This table collects our PBE+D3(BJ) results for the maximum zone-centre phonon frequency without LO shift and lattice parameter a of 9 crystals of space group R3m that contain selenium. We run all calculations in VASP.

| crystal | max. phonon at Γ, no LO shift (cm⁻¹) | a (Å) |
|---|---|---|
| Sb2TeSe2 | 191 | 4.107 |
| SbAsTe2Se | 199 | 4.069 |
| InBi3Se3S3 | 254 | 4.035 |
| ScSbTeSe2 | 257 | 3.983 |
| Ga2TeSe | 288 | 3.938 |
| ScSbSe3 | 269 | 3.910 |
| Al2TeSe | 447 | 3.902 |
| Ga4TeSe2S | 309 | 3.814 |
| GaSe | 303 | 3.773 |

In most cases, a higher maximum zone-centre phonon frequency without LO shift goes with a smaller lattice parameter a. Al2TeSe and GaSe go against this tendency: Al2TeSe has the higher maximum zone-centre phonon frequency without LO shift (447 cm⁻¹ against 303 cm⁻¹), yet its lattice parameter a is larger, 3.902 Å against 3.773 Å. Averaged over the 4 crystals that contain antimony, the maximum zone-centre phonon frequency without LO shift is 229 cm⁻¹, against 320 cm⁻¹ for the remaining crystals. The maximum zone-centre phonon frequency without LO shift is highest for Al2TeSe, at 447 cm⁻¹, and lowest for Sb2TeSe2, at 191 cm⁻¹.